Table of formation energy, maximum zone-centre phonon frequency without LO shift and band gap for crystals that contain gallium

Calculated formation energy, maximum zone-centre phonon frequency without LO shift and band gap of 17 crystals that contain gallium (PBE, Quantum ESPRESSO 7.5).

| crystal | structure | formation energy (eV/atom) | max. phonon at Γ, no LO shift (cm⁻¹) | band gap (eV) |
|---|---|---|---|---|
| GaInSb2 | P3m1 | -0.110 | 194.77 | 0.000 |
| Al4GaP5 | I-4m2 | -0.593 | 467.45 | 1.627 |
| AlGa2N3 | P-3m1 | -0.369 | 675.86 | 1.447 |
| Ga2SbP | P-4m2 | -0.222 | 302.61 | 0.000 |
| GaIn2As2P | Imm2 | -0.265 | 303.71 | 0.000 |
| GaP | zinc blende | -0.431 | 345.60 | 1.562 |
| YScGaN3 | I4mm | -1.094 | 583.38 | 0.595 |
| Al2GaAs2P | Imm2 | -0.475 | 414.28 | 1.480 |
| ZnGa2Pt | P-3m1 | -0.328 | 229.13 | 0.000 |
| Al3GaSb2As2 | Fmm2 | -0.280 | 336.76 | 0.486 |
| ScAl2GaN4 | P3m1 | -1.161 | 755.80 | 2.835 |
| AlGaCu2O4 | P-3m1 | -1.659 | 752.23 | 1.208 |
| Y2GaInN4 | I-4m2 | -0.714 | 577.33 | 1.402 |
| Ga2InSb3 | Imm2 | -0.142 | 201.33 | 0.000 |
| AlGaB2N4 | Pm | -0.673 | 1024.44 | 3.856 |
| GaHF2 | P4/mmm | -1.640 | 1828.76 | 1.160 |
| ScGaInN3 | P3m1 | -0.491 | 600.99 | 1.507 |

GaHF2 has the highest maximum zone-centre phonon frequency without LO shift (1828.76 cm⁻¹), GaInSb2 the lowest maximum zone-centre phonon frequency without LO shift (194.77 cm⁻¹). As the formation energy rises, the maximum zone-centre phonon frequency without LO shift mostly falls.

The trend does not hold for AlGa2N3 and Al4GaP5. AlGa2N3 has the higher formation energy, -0.369 eV/atom against -0.593 eV/atom, but its maximum zone-centre phonon frequency without LO shift is higher, 675.86 cm⁻¹ against 467.45 cm⁻¹. Likewise, GaIn2As2P has a higher formation energy than ZnGa2Pt (-0.265 eV/atom against -0.328 eV/atom), and its maximum zone-centre phonon frequency without LO shift (303.71 cm⁻¹) is nonetheless higher than that of ZnGa2Pt (229.13 cm⁻¹).